## Results for point defects in crystals that contain germanium: substitution energy and change in volume per atom

Using MACE with MACE-MPA-0, we computed substitution energy and change in volume per atom for 11 point defects in crystals that contain germanium. The values follow.

| crystal | crystal structure | defect | substitution energy (eV) | change in volume (%) |
|---|---|---|---|---|
| WMoSi3Ge | P4mm | Pb-doped, cell of 24 atoms | 6.590 | 5.02 |
| MgGeN2 | Pna2_1 | Si-doped, cell of 32 atoms | 3.927 | 4.17 |
| Ca4GeN4 | P2_1/c | Pb-doped, cell of 36 atoms | 3.221 | 3.23 |
| Si2GeSn | R3m | Bi-doped, cell of 28 atoms | 0.726 | 0.54 |
| CaGe2 | CdI2 type | Cd-doped, cell of 27 atoms | 1.887 | -0.16 |
| Sc3GeN2 | P6_3/mmc | O-doped, cell of 36 atoms | -2.208 | -0.25 |
| Cu2GeS3 | Imm2 | P-doped, cell of 30 atoms | 0.661 | -0.43 |
| Nb3Ge | Pm-3n | W-doped, cell of 32 atoms | 0.353 | -0.45 |
| Ru4Si3Ge | R3 | Mn-doped, cell of 32 atoms | 0.073 | -0.64 |
| CaHgGeSe3 | P-6 | Al-doped, cell of 36 atoms | -1.509 | -1.12 |
| GeTe | R3m | Co-doped, cell of 32 atoms | 1.276 | -2.04 |

Crystals whose change in volume per atom is larger tend to have a higher substitution energy as well. Compared with Co-doped GeTe, O-doped Sc3GeN2 has a larger change in volume per atom (-0.25 %, -2.04 %) and still a lower substitution energy (-2.208 eV, 1.276 eV). Of all entries, Pb-doped WMoSi3Ge has the highest substitution energy, at 6.590 eV, and O-doped Sc3GeN2 the lowest, at -2.208 eV.